# Surface energy, electron affinity, band gap and ionisation energy of films with (110) faces that contain nitrogen

The table covers 6 films with (110) faces that contain nitrogen. Their surface energy, electron affinity, band gap and ionisation energy were not measured but calculated, using PBEsol as implemented in SIESTA 5.4.2.

```
crystal       crystal structure    film  surface energy (J/m²)  electron affinity (eV)  band gap (eV)  ionisation energy (eV)
ScAlN2(110)              P4/mmm   6.4 Å                  1.329                     2.2           1.31                    3.51
GaAlN2(110)              P4/mmm   6.2 Å                  1.365                     4.0           0.40                    4.38
MgSiN2(110)               I-42d  14.7 Å                  2.331                     2.4           2.82                    5.23
Sc4InN5(110)             I4/mmm   9.0 Å                  1.269                     2.9           0.79                    3.72
ScN(110)              rock salt   9.6 Å                  3.000                     2.7           0.32                    3.01
Sc2GaN3(110)             I4/mmm   6.6 Å                  1.249                     2.5           1.24                    3.74
```

Where the electron affinity was larger, the band gap was mostly smaller. GaAlN2(110) and ScN(110) did not fit this. The electron affinity of GaAlN2(110) was larger (4.0 eV against 2.7 eV), but its band gap, 0.40 eV, was larger than the 0.32 eV of ScN(110). The electron affinity was largest for GaAlN2(110) and smallest for ScAlN2(110), with values of 4.0 eV and 2.2 eV.